For 6 films with (001) faces, we calculated the ionisation energy, band gap and electron affinity with LDA, using GPAW, and collect the results in the following table.

| crystal | crystal structure | film | ionisation energy (eV) | band gap (eV) | electron affinity (eV) |
|---|---|---|---|---|---|
| ScTaO4(001) | P2/c | 5.1 Å | 7.10 | 2.813 | 4.3 |
| RbF(001) | rock salt | 8.2 Å | 6.10 | 5.124 | 1.0 |
| Sc2AlN3(001) | Cmcm | 8.7 Å | 3.87 | 0.554 | 3.3 |
| SiGe(001) | Pmma | 11.0 Å, H-capped | 4.84 | 0.969 | 3.9 |
| Ta2O5(001) | C2/m | 6.9 Å | 6.72 | 2.541 | 4.2 |
| SiO2(001) | – | 9 Å, O at the surface | 8.14 | 3.666 | 4.5 |

In most cases, a higher ionisation energy goes together with a larger band gap. A comparison of ScTaO4(001) with RbF(001) runs against this tendency: ScTaO4(001) has a higher ionisation energy (7.10 eV against 6.10 eV), and yet its band gap, 2.813 eV, is smaller than the 5.124 eV of RbF(001). Among the crystals in the table, RbF(001) has the largest band gap (5.124 eV) and Sc2AlN3(001) has the smallest band gap (0.554 eV).